Calculations with PBE in the unnamed plane-wave code provided the density and volume per atom of 9 crystals that contain nitrogen, which are presented in the following table. The mean atomic mass requires no calculation of the kind reported here, since it is fixed by the chemical formula.

| crystal | structure | mean atomic mass (u) | density (g/cm³) | volume per atom (Å³) |
|---|---|---|---|---|
| SiBN2 | P6/mmm | 16.73 | 2.7 | 10.3 |
| ScAl3N4 | P3m1 | 22.74 | 3.4 | 11.1 |
| Al2GaN3 | P31m | 27.62 | 4.2 | 11.0 |
| TiN | rock salt | 30.94 | 5.4 | 9.6 |
| Zn2GeN | R-3m | 54.35 | 5.5 | 16.3 |
| HfB3N | P3m1 | 44.99 | 6.1 | 12.2 |
| Zn2N | P4/mmm | 48.26 | 6.2 | 12.8 |
| Nb5N | P-3m1 | 79.76 | 8.2 | 16.2 |
| TiWN2 | P-6m2 | 64.93 | 10.8 | 10.0 |

- The highest density in the table belongs to TiWN2, with 10.8 g/cm³. At the other end of the range lies SiBN2, with 2.7 g/cm³.
- On the whole, a higher density is accompanied by a higher mean atomic mass.
- An exception is HfB3N. Its density (6.1 g/cm³) is higher than that of Zn2GeN (5.5 g/cm³), yet its mean atomic mass, 44.99 u, is lower than the 54.35 u of Zn2GeN.
- Although the atoms of Zn2GeN are heavier, it is the less dense of the two. This follows from the volume per atom, which is 16.3 Å³ for Zn2GeN against 12.2 Å³ for HfB3N.

The volumes obtained with PBE are as a rule slightly larger than measured ones. The densities are correspondingly slightly too low.